Crystals that contain manganese: density of states near the Fermi level and maximum atomic spin moment

Here 8 crystals that contain manganese appear with their density of states near the Fermi level and maximum atomic spin moment, each computed with r2SCAN using VASP 6.6.1. The calculations start from structures already relaxed with PBEsol.

| crystal | structure | DOS within 0.2 eV of the Fermi level (states/eV per atom) | max. spin moment of an atom (μB) |
|---|---|---|---|
| VMn2FeO6 | P4/mmm | 0.22 | 4.6 |
| Mn2GaNi4Pb | R-3m | 0.48 | 3.8 |
| Mn2Sn | P6_3/mmc | 0.48 | 3.5 |
| SrMn2Sb2 | P-3m1 | 0.57 | 4.0 |
| Mn2PCl | R-3m | 0.57 | 3.3 |
| ZrMn2Ru4Mo | R-3m | 0.62 | 3.7 |
| MnW | Cmmm | 0.76 | 2.1 |
| MnCo2Pd | P2_1/m | 0.84 | 3.1 |

The density of states near the Fermi level and the maximum atomic spin moment largely move in opposite directions. Compare SrMn2Sb2 with Mn2Sn: SrMn2Sb2 has the higher density of states near the Fermi level (0.57 states/eV per atom versus 0.48 states/eV per atom) but the larger maximum atomic spin moment (4.0 μB versus 3.5 μB). MnW shows the smallest maximum atomic spin moment, 2.1 μB, and VMn2FeO6 the largest, 4.6 μB.